## Table of crystals of space group P3m1 that contain phosphorus with their lattice parameter a and minimum direct gap

The table lists the lattice parameter a and minimum direct gap of 9 crystals of space group P3m1 that contain phosphorus, calculated with r2SCAN+D3(BJ) in the unnamed code. The mean atomic mass in the table follows from the formula rather than from the calculations.

| crystal | mean atomic mass (u) | a (Å) | minimum direct gap (eV) |
|---|---|---|---|
| PTeI | 95.2 | 3.93 | 1.00 |
| Ga2InAs2P | 72.5 | 4.04 | 0.57 |
| GaInP2 | 61.6 | 3.98 | 1.10 |
| AlGa2As2P | 57.9 | 3.94 | 1.64 |
| Ga3AsP2 | 57.7 | 3.89 | 1.78 |
| TiPBr | 52.9 | 3.53 | 1.50 |
| AlGa2P3 | 43.2 | 3.85 | 2.23 |
| Al3AsP2 | 36.3 | 3.90 | 2.92 |
| LiPO2 | 17.5 | 3.48 | 2.56 |

When we move to crystals whose mean atomic mass is higher, the lattice parameter a mostly becomes larger too. Compare PTeI with GaInP2: the mean atomic mass is 95.2 u for PTeI and 61.6 u for GaInP2, while the lattice parameter a is 3.93 Å and 3.98 Å. So the crystal with the higher mean atomic mass here has the smaller lattice parameter a.

On average, the lattice parameter a is 3.94 Å for the 5 crystals that contain gallium and 3.71 Å for the rest. The smallest lattice parameter a belongs to LiPO2 (3.48 Å), the largest lattice parameter a to Ga2InAs2P (4.04 Å).